# Formation energy, volume per atom, minimum optical phonon frequency and bulk modulus of crystals that contain aluminium

Below are 12 crystals that contain aluminium with their formation energy, volume per atom, minimum optical phonon frequency and bulk modulus. I computed every value in SIESTA at the LDA level.

```
crystal,structure,formation energy (eV/atom),volume per atom (Å³),min. optical phonon at Γ (cm⁻¹),bulk modulus (GPa)
NaAlGe,half-Heusler,-0.105,20.270,244.1,52.6
Al2BiAs,P-4m2,-0.155,26.816,61.2,57.4
AlAuTe2,I-42d,-0.128,29.054,15.5,62.4
Al2SbAs,R3m,-0.297,25.539,59.2,63.9
Al2AsP,R3m,-0.543,21.432,85.2,79.8
GaAlP2,P-4m2,-0.503,20.035,116.8,87.3
AlB2PN2,Cm,-0.758,11.956,184.6,89.5
Al3Co2,P-3m1,-0.493,12.974,207.7,156.0
Al2CoCu,Heusler,-0.423,11.691,169.4,168.2
Al2CuRh,Heusler,-0.646,12.823,143.4,179.9
Al2NiRu,P4/mmm,-0.730,12.209,173.8,208.5
ScAlN2,P4/mmm,-2.035,9.711,223.2,241.0
```

- I find the highest bulk modulus for ScAlN2 (241.0 GPa) and the lowest bulk modulus for NaAlGe (52.6 GPa).
- Most crystals with a higher bulk modulus come out with a smaller volume per atom.
- AlAuTe2 has a higher bulk modulus than NaAlGe (62.4 GPa against 52.6 GPa), yet its volume per atom is larger (29.054 Å³ against 20.270 Å³).
- The tendency likewise fails for Al2CuRh against AlB2PN2. The bulk modulus is higher for Al2CuRh (179.9 GPa) than for AlB2PN2 (89.5 GPa), while the volume per atom is larger for Al2CuRh (12.823 Å³) than for AlB2PN2 (11.956 Å³).